Exercise: density of states near the Fermi level and work function for a set of films that contain cobalt

For this exercise we take 11 films that contain cobalt and tabulate their density of states near the Fermi level and work function. Every value was calculated with RPBE, using GPAW 26.7.0. Before these calculations were made, each structure was relaxed using PBE.

```
crystal,crystal structure,film,DOS within 0.2 eV of the Fermi level (states/eV per atom),work function (eV)
NbCo3(0001),P6_3/mmc,8.3 Å,1.734,4.81
VCo2Sn(110),Heusler,6.4 Å,1.147,4.34
FeCoPt(0001),–,"12 Å, Pt at the surface",0.768,4.93
Co5Cu2(001),–,"12 Å, Cu at the surface",1.020,3.94
Co2Cu(100),C2/m,9.0 Å,0.937,4.33
FeCo2(0001),–,"12 Å, Co at the surface",1.240,4.77
GaCoCuAs(010),Pmn2_1,17.3 Å,0.541,4.32
AlGaCoRu(110),P4mm,8.4 Å,1.005,4.64
AlCo(110),CsCl type,16.2 Å,0.485,4.77
CoRh(11-20),WC type,5.3 Å,1.289,4.34
TiCoSi(100),Pnma,12.2 Å,0.932,4.70
```

No clear tendency links the densities of states near the Fermi level to the work functions of these crystals. Splitting the table, the mean work function is 4.20 eV for the 3 crystals that contain copper and 4.66 eV for the remaining ones.